## Crystals of four elements compared by formation energy and volume per atom

The table lists the formation energy and volume per atom of 11 crystals of four elements, all calculated with revPBE in GPAW.

| crystal | structure | formation energy (eV/atom) | volume per atom (Å³) |
|---|---|---|---|
| AlGa3Bi2P2 | Amm2 | −0.1286 | 27.23 |
| AlIn2AsP2 | Cm | −0.3530 | 25.79 |
| AlInAsP | R3m | −0.3940 | 25.36 |
| TaMoCN | P3m1 | −0.4037 | 10.64 |
| TiTa2VC2 | P3m1 | −0.5631 | 13.23 |
| MgPbTeSe | R3m | −0.6985 | 28.78 |
| MgSnSeS | R3m | −0.7626 | 23.65 |
| AlGa2InO6 | R3 | −1.8361 | 10.67 |
| Li2TaNbO6 | R3 | −2.4948 | 11.15 |
| YAl2GaO6 | R3 | −2.5667 | 10.60 |
| SrHfAl2O6 | P4/mmm | −2.6635 | 10.50 |

Of all entries, AlGa3Bi2P2 shows the highest formation energy (−0.1286 eV/atom), while SrHfAl2O6 shows the lowest formation energy (−2.6635 eV/atom). Where the formation energy is higher, the volume per atom tends to be larger too. AlInAsP and MgPbTeSe break the tendency. The formation energy is higher for AlInAsP (−0.3940 eV/atom, against −0.6985 eV/atom), while the volume per atom is smaller for AlInAsP (25.36 Å³, against 28.78 Å³). Another exception appears when we compare TaMoCN with MgSnSeS. Although TaMoCN shows the higher formation energy (−0.4037 eV/atom against −0.7626 eV/atom for MgSnSeS), its volume per atom is smaller, with 10.64 Å³ against 23.65 Å³. The 4 crystals that contain oxygen have a mean formation energy of −2.3903 eV/atom, while the others average −0.4719 eV/atom.

Volumes from revPBE tend to be slightly larger than measured volumes. The densities therefore come out slightly too low.